The table below lists 10 crystals of two elements with their electron–phonon coupling constant, minimum optical phonon frequency and product of resistivity and mean free path. All values were calculated with r2SCAN in the unnamed code.

```
crystal             electron–phonon coupling λ  min. optical phonon at Γ (cm⁻¹)  resistivity × mean free path (×10⁻¹⁶ Ω m²)
PdSn (NiAs type)                         0.529                           104.32                                         9.5
PtRh2 (Immm)                             0.464                           125.88                                         3.5
TiRh3 (Cu3Au type)                       0.421                           169.12                                         7.2
AgPt3 (Cu3Au type)                       0.407                           120.00                                         7.0
Cu2Ir (CdI2 type)                        0.334                            90.67                                         7.9
TiAl3 (Cu3Au type)                       0.328                           271.41                                         9.4
NiSn (NiAs type)                         0.284                           135.37                                         8.4
HfH2 (I4/mmm)                            0.226                          1018.81                                        18.9
MoC (WC type)                            0.182                           514.64                                        17.2
LaPd3 (Cu3Au type)                       0.123                            94.24                                        19.0
```

Looking at the product of resistivity and mean free path column, the values range from 3.5 ×10⁻¹⁶ Ω m² for PtRh2 up to 19.0 ×10⁻¹⁶ Ω m² for LaPd3. On the whole, a larger electron–phonon coupling constant tends to come with a smaller product of resistivity and mean free path. This does not hold for PdSn and AgPt3. The electron–phonon coupling constant of PdSn is larger (0.529 against 0.407), but its product of resistivity and mean free path of 9.5 ×10⁻¹⁶ Ω m² is larger than the 7.0 ×10⁻¹⁶ Ω m² of AgPt3.